Each row gives maximum atomic spin moment and gap between filled and empty levels for one of 11 point defects in crystals that contain gallium. The values come from HSE06 calculations in the unnamed plane-wave code. Relaxation of the structures was done earlier with PBEsol, not with the method used here.

| crystal | crystal structure | defect | max. spin moment of an atom (μB) | gap between filled and empty levels (eV) |
|---|---|---|---|---|
| GaN | wurtzite | Eu-doped, cell of 36 atoms | 5.951 | 2.69 |
| AlGaO3 | R32 | Ce-doped, cell of 40 atoms | 0.890 | 1.77 |
| MgScGaSnN4 | Pm | C-doped, +3.6% biaxial strain in the (100) plane, cell of 32 atoms | 0.444 | 1.66 |
| Ga3AlN4 | Cm | Ga vacancy (site 2 of 3), cell of 31 atoms | 0.587 | 1.27 |
| ScAl2GaN4 | Pm | Mg-doped, +3% biaxial strain in the (010) plane, cell of 32 atoms | 0.335 | 0.89 |
| GaAlN2 | P3m1 | Al vacancy (site 1 of 3), cell of 47 atoms | 0.582 | 0.86 |
| GaAlAs2 | R3m | Ni-doped, cell of 28 atoms | 1.365 | 0.50 |
| GaIn5N6 | P3m1 | In vacancy (site 2 of 5), cell of 35 atoms | 0.632 | 0.34 |
| Sc2GaInN4 | P2_1/m | Cd-doped, cell of 32 atoms | 0.216 | 0.00 |
| AlGaSbP | Cm | Ni-doped, −1.5% biaxial strain in the (10-10) plane, cell of 36 atoms | 0.844 | 0.00 |
| GaCuW2O8 | P2 | Cu-on-W antisite (6-fold site), cell of 24 atoms | 1.091 | 0.00 |

Knowing the maximum atomic spin moment of a crystal here says little about its gap between filled and empty levels.